### Computed distance to the site's neighbours and change in volume per atom of cobalt-doped crystals

I ran MEAM calculations in LAMMPS 22 Jul 2025 for 6 cobalt-doped crystals, and the table collects the resulting distance to the site's neighbours and change in volume per atom.

```
crystal  crystal structure                      defect  mean distance to neighbours (Å)  change in volume (%)
AlNi                  R-3m  Co-doped, cell of 32 atoms                             2.65                 0.293
MnNi             CsCl type  Co-doped, cell of 32 atoms                             2.47                -0.242
FeNi3           Cu3Au type  Co-doped, cell of 32 atoms                             2.49                -0.198
MnFeNi6              Fm-3m  Co-doped, cell of 32 atoms                             2.52                 0.001
FeNi                P4/mmm  Co-doped, cell of 32 atoms                             2.51                -0.216
Pd                     fcc  Co-doped, cell of 27 atoms                             2.71                -1.169
```

For these crystals, knowing the distance to the site's neighbours does not help much in guessing the change in volume per atom. Of all the entries, Co-doped AlNi comes out with the largest change in volume per atom (0.293 %) and Co-doped Pd with the smallest (-1.169 %).